Each row of the table belongs to one of 9 crystals of space group C2 and shows its estimated Vickers hardness and longitudinal speed of sound, as the unnamed code calculates them with PBEsol.

```
crystal        estimated Vickers hardness (GPa)  longitudinal speed of sound (km/s)
Al4GaInAs2P4                               6.25                                 6.1
Ga3In2N5                                  12.07                                 6.4
Si3Ge3N8                                  18.31                                 9.1
Al2GaInB2Sb6                               4.76                                 4.4
Al2Ga3InP6                                 6.96                                 6.2
Ga3InB2P6                                  9.70                                 6.7
Ga3In2As5                                  5.08                                 4.4
Al3Ga2InSb4P2                              4.84                                 4.7
Al2Ga4P5N                                  8.31                                 6.7
```

The mean longitudinal speed of sound is 7.4 km/s among the 3 crystals that contain nitrogen, compared with 5.4 km/s among the others. As a rule, the estimated Vickers hardness is higher where the longitudinal speed of sound is higher. The tendency does not hold for Al2Ga4P5N and Ga3In2N5. Although Al2Ga4P5N has a higher longitudinal speed of sound (6.7 km/s against 6.4 km/s), its estimated Vickers hardness is lower than that of Ga3In2N5 (8.31 GPa against 12.07 GPa).